Using VASP with SCAN, the maximum atomic spin moment and maximum gap near the Fermi level were calculated for 17 point defects in crystals that contain silicon, and the results are collected in the table below. Before these calculations, the crystal structures were relaxed with PBEsol, which is another method.

| crystal | crystal structure | defect | max. spin moment of an atom (μB) | max. gap near the Fermi level (eV) |
|---|---|---|---|---|
| Si7SnC8 | R3m | 12.5% N | 0.214 | 0.61 |
| TiSi6C7 | R3m | 4.76% B | 0.339 | 0.68 |
| Si4SnC5 | P3m1 | C interstitial, cell of 31 atoms | 0.388 | 0.73 |
| SnSiO4 | I-4 | 12.5% F | 0.456 | 1.39 |
| SiGeSn2O8 | I-4 | Sn vacancy (8-fold site), cell of 23 atoms | 0.533 | 1.40 |
| Hf5SiN8 | F-43m | 20% Al | 0.114 | 1.68 |
| Ge2SiN4 | Pm | 12.5% O | 0.335 | 1.74 |
| Y2Si2O7 | C2/m | Si vacancy, cell of 32 atoms | 0.818 | 2.27 |
| Si2GeN4 | P2_1/m | Si vacancy (site 2 of 2), cell of 27 atoms | 0.721 | 2.40 |
| SiGe3O8 | C2/m | Ge vacancy (site 2 of 2), cell of 35 atoms | 0.566 | 2.51 |
| La2Si3N4O3 | P-42_1m | 8.33% B | 0.164 | 2.76 |
| Si2GeO6 | C2 | Ge vacancy, cell of 35 atoms | 0.774 | 3.04 |
| Si3Ge3N8 | Cc | Ga-doped, cell of 28 atoms | 0.230 | 3.30 |
| Si3N4 | P31c | Si vacancy (site 2 of 2), cell of 27 atoms | 0.681 | 3.59 |
| SiO2 | C2/c | 8.33% N | 0.594 | 3.68 |
| TiSiO4 | C2 | Ta-doped, cell of 36 atoms | 0.214 | 4.10 |
| Si3GeO8 | C2/m | Si vacancy (site 1 of 2), cell of 35 atoms | 0.420 | 4.19 |

Of the crystals in the table, the Si vacancy in Y2Si2O7 has the largest maximum atomic spin moment, at 0.818 μB, and Hf5SiN8 with 20% Al has the smallest maximum atomic spin moment, at 0.114 μB. The maximum atomic spin moment and the maximum gap near the Fermi level do not seem to be related in any clear way for these crystals.